A table of volume per atom, Fermi velocity, maximum atomic spin moment and density for crystals that contain cobalt

We start with 6 crystals that contain cobalt. Their volume per atom, Fermi velocity, maximum atomic spin moment and density were calculated with PBE in VASP, and the table shows the results.

| crystal | structure | volume per atom (Å³) | mean Fermi velocity (×10⁵ m/s) | max. spin moment of an atom (μB) | density (g/cm³) |
|---|---|---|---|---|---|
| CoRh | C2/m | 12.67 | 2.6 | 1.739 | 10.6 |
| CoCu2Ag | C2/m | 13.29 | 3.0 | 1.587 | 9.2 |
| ZnCoTe2 | P3m1 | 27.03 | 3.0 | 1.707 | 5.8 |
| TaNbCo2 | P4/mmm | 14.60 | 3.1 | 1.429 | 11.1 |
| CoCuSe2 | P3m1 | 20.02 | 3.4 | 1.164 | 5.8 |
| CoMo3 | P4/mmm | 14.69 | 3.5 | 1.407 | 9.8 |

A larger volume per atom and a lower density tend to go together in these crystals, even if not every crystal fits the pattern. TaNbCo2 and CoRh are an example that does not fit. Although the volume per atom of TaNbCo2 is larger (14.60 Å³, versus 12.67 Å³ for CoRh), its density is higher (11.1 g/cm³, versus 10.6 g/cm³). TaNbCo2 has the larger volume per atom, yet it is denser than CoRh. The reason lies in the mass: the atoms of TaNbCo2 weigh 97.9 u on average, those of CoRh only 80.9 u. Since density is mean atomic mass over volume per atom, this difference in mass decides the comparison.